**Calculated volume per atom and effective hole mass of crystals that contain copper**

We compute the volume per atom and effective hole mass of 11 crystals that contain copper with r2SCAN+D3(BJ)-ATM, using the unnamed plane-wave code, and collect the results in the table below. We obtain the mean atomic mass from the chemical formula, not from the calculations.

| crystal | structure | volume per atom (Å³) | mean atomic mass (u) | hole mass (mₑ) |
|---|---|---|---|---|
| CuH12C4I2N20 | P4nc | 12.3 | 17 | 1.043 |
| NbCu3S4 | P-43m | 20.2 | 51 | 0.789 |
| Ga2CuPSeS | C222_1 | 20.0 | 57 | 0.345 |
| Ga2Cu2SeS3 | C2 | 19.1 | 55 | 0.398 |
| NbCu3Se2S2 | Cmm2 | 21.2 | 63 | 0.661 |
| CuInS2 | P-4m2 | 21.0 | 61 | 0.235 |
| Cu2S | P4_32_12 | 14.4 | 53 | 0.998 |
| CuH12C4Br2N20 | P4nc | 10.7 | 14 | 1.158 |
| GaCuSeS | Cc | 19.9 | 61 | 0.341 |
| Ga2Cu2Se3S | C2 | 20.7 | 67 | 0.288 |
| NaY2CuS4 | Cmcm | 21.3 | 49 | 0.744 |

The table spans effective hole mass values between 0.235 mₑ, for CuInS2, and 1.158 mₑ, for CuH12C4Br2N20. A larger effective hole mass mostly goes with a lower mean atomic mass in this set.

Compared with Ga2CuPSeS, NbCu3Se2S2 has a larger effective hole mass (0.661 mₑ against 0.345 mₑ), yet a higher mean atomic mass (63 u against 57 u), contrary to the trend. For the 4 entries that contain gallium, the average effective hole mass comes to 0.343 mₑ, while the remaining entries average 0.804 mₑ.